Calculations with PET-OMAD-S in UPET gave shear modulus, mean nearest-neighbour distance and elastic constant C44 for 17 crystals of space group P3m1. The results are listed below.

| crystal | shear modulus (GPa) | mean nearest-neighbour distance (Å) | C44 (GPa) |
|---|---|---|---|
| Ga2In4Sb3P3 | 24.95 | 2.559 | 21.82 |
| Mg2Zn2Cd2Se5S | 16.68 | 2.507 | 13.95 |
| HfTiNb2C2N2 | 131.67 | 2.193 | 95.47 |
| Si4Ge7Sn5 | 27.39 | 2.495 | 24.47 |
| Hf2TiNb3N6 | 149.92 | 2.179 | 200.62 |
| HfMoC | 76.57 | 2.168 | 52.27 |
| NbVSi | 33.00 | 2.453 | 66.23 |
| ZnSiSb2 | 19.41 | 2.579 | 21.55 |
| NbMo2CN2 | 168.17 | 2.164 | 159.06 |
| LuAlP2 | 15.53 | 2.431 | 8.35 |
| Zn2HgS3 | 25.94 | 2.349 | 23.58 |
| TaWGe | 59.41 | 2.660 | 58.35 |
| Al5GaSb2As4 | 32.67 | 2.491 | 29.62 |
| GaIn2As3 | 27.45 | 2.545 | 23.75 |
| Zn3HgTe2S2 | 19.49 | 2.455 | 17.16 |
| ZnSiAsP | 39.33 | 2.283 | 32.47 |
| Ga2InBiAs2 | 23.72 | 2.519 | 21.66 |

Where the shear modulus is higher, the elastic constant C44 is mostly higher too. HfMoC does not follow this. Its shear modulus is higher than that of NbVSi, 76.57 GPa against 33.00 GPa. Yet its elastic constant C44 is lower: 52.27 GPa against 66.23 GPa. Hf2TiNb3N6 has the highest elastic constant C44 in the table, 200.62 GPa. The lowest elastic constant C44 belongs to LuAlP2, with 8.35 GPa.